This table lists the mean nearest-neighbour distance, Debye temperature and bulk modulus of 14 crystals of four elements, as calculated with MACE-MPA-0 in MACE 0.3.16.

| crystal | mean nearest-neighbour distance (Å) | elastic Debye temperature (K) | bulk modulus (GPa) |
|---|---|---|---|
| ZrSi2SnO8 (Pm) | 1.877 | 702 | 214.8 |
| GaB5Sb3As3 (Cm) | 2.174 | 347 | 102.2 |
| Al2CuAgTe4 (I-42m) | 2.645 | 196 | 43.3 |
| Ti5GeSnC5 (Cm) | 2.108 | 562 | 177.7 |
| Mg3ZnCd2O6 (P1) | 2.022 | 364 | 95.1 |
| Ba2ZrTaO6 (Fm-3m) | 2.238 | 436 | 147.3 |
| Fe4NiPtIr2 (C2/m) | 2.603 | 369 | 192.4 |
| GaIn5As5P (Cm) | 2.594 | 237 | 55.3 |
| SrTaNiAs2 (I-4m2) | 2.691 | 216 | 71.3 |
| ZnIn4CuO8 (F-43m) | 2.098 | 395 | 122.4 |
| AlInBiAs (P3m1) | 2.669 | 147 | 39.6 |
| NiPd2PtSi4 (P4mm) | 2.421 | 370 | 168.1 |
| Ti2Co3Si3Ge (Amm2) | 2.393 | 352 | 159.6 |
| GaIn3As3N (Pmm2) | 2.454 | 231 | 64.1 |

The table shows a tendency for a higher Debye temperature to go along with a higher bulk modulus. Compared with Fe4NiPtIr2, Ba2ZrTaO6 has the higher Debye temperature (436 K against 369 K), yet its bulk modulus, at 147.3 GPa against 192.4 GPa, is lower.

The highest Debye temperature in the table belongs to ZrSi2SnO8 (702 K), the lowest to AlInBiAs (147 K). Close in Debye temperature (364 K and 370 K), Mg3ZnCd2O6 and NiPd2PtSi4 are clearly apart in bulk modulus (95.1 GPa and 168.1 GPa). The 5 crystals that contain arsenic have a mean Debye temperature of 236 K, the others one of 416 K.